Crystals of four elements: computed Poisson's ratio, elastic constant C12 and longitudinal speed of sound

Below are 8 crystals of four elements with their Poisson's ratio, elastic constant C12 and longitudinal speed of sound. The values were calculated with SevenNet-0, using SevenNet. Whether each of these crystals can actually be made is not something these calculations show. Some are known only on paper.

| crystal | Poisson's ratio | C12 (GPa) | longitudinal speed of sound (km/s) |
|---|---|---|---|
| Li2ZnSnS4 (I-4) | 0.2973 | 26 | 4.347 |
| Ba2TiPbO6 (P4mm) | 0.2415 | 67 | 5.121 |
| In6IrSi2O8 (Fm-3m) | 0.3839 | 71 | 4.185 |
| AlBPN (P3m1) | 0.3491 | 92 | 7.803 |
| Zn4SiSnO8 (I-4) | 0.3721 | 98 | 5.571 |
| ZrHfSnO6 (P3m1) | 0.3213 | 136 | 6.408 |
| Al3CoNiPt (P4mm) | 0.4248 | 164 | 4.915 |
| NbCo3Rh3W (P-4m2) | 0.3909 | 192 | 4.868 |

There is a tendency for the Poisson's ratio to be higher in crystals whose elastic constant C12 is higher. ZrHfSnO6 and In6IrSi2O8 go against this. The elastic constant C12 of ZrHfSnO6 is higher (136 GPa against 71 GPa), but its Poisson's ratio is lower (0.3213 against 0.3839). The elastic constant C12 is highest for NbCo3Rh3W (192 GPa) and lowest for Li2ZnSnS4 (26 GPa).